Point defects in crystals that contain indium with their calculated distance to the site's neighbours, maximum gap near the Fermi level and change in volume per atom

Below are 14 point defects in crystals that contain indium with their distance to the site's neighbours, maximum gap near the Fermi level and change in volume per atom. The values come from PBE calculations run in VASP.

| crystal | crystal structure | defect | mean distance to neighbours (Å) | max. gap near the Fermi level (eV) | change in volume (%) |
|---|---|---|---|---|---|
| ScAlGaInS6 | R3 | Sn-doped, cell of 40 atoms | 2.6306 | 1.0 | 1.782 |
| Ga3In2P5 | Imm2 | Sn-doped, cell of 30 atoms | 2.6130 | 0.4 | 2.593 |
| AlInP2 | P-4m2 | 25% Ge | 2.5851 | 0.3 | 3.542 |
| Al3InAs4 | P-43m | Ge-doped, cell of 32 atoms | 2.5801 | 0.7 | 1.032 |
| AlIn2AsP2 | P3m1 | Si-doped, cell of 24 atoms | 2.5047 | 0.5 | 0.614 |
| Y2Sc3In2N7 | Imm2 | Zr-doped, cell of 28 atoms | 2.2770 | 0.8 | -0.577 |
| InP | I-4m2 | C-doped, −1.5% biaxial strain in the (001) plane, cell of 32 atoms | 2.2314 | 0.5 | -1.859 |
| Sc2AlInN4 | P2/m | Sn-doped, cell of 32 atoms | 2.2165 | 1.4 | -0.434 |
| Sc2InN3 | P-3m1 | Ti-doped, cell of 36 atoms | 2.1726 | 0.4 | -1.007 |
| InCu7O4 | C2/m | Zn-doped, cell of 24 atoms | 1.9815 | 0.5 | 0.233 |
| AlGa4InN6 | P3m1 | C-doped, cell of 48 atoms | 1.9784 | 0.9 | 0.514 |
| TaInO4 | Cmmm | Si-doped, +2% biaxial strain in the (100) plane, cell of 24 atoms | 1.9317 | 2.1 | -2.953 |
| Ga2InN3 | Cmc2_1 | 25% Si | 1.8359 | 0.4 | -1.408 |
| Ga3InN4 | P3m1 | Si-doped, cell of 32 atoms | 1.8255 | 0.3 | -0.441 |

The change in volume per atom does not follow the maximum gap near the Fermi level in any consistent way here.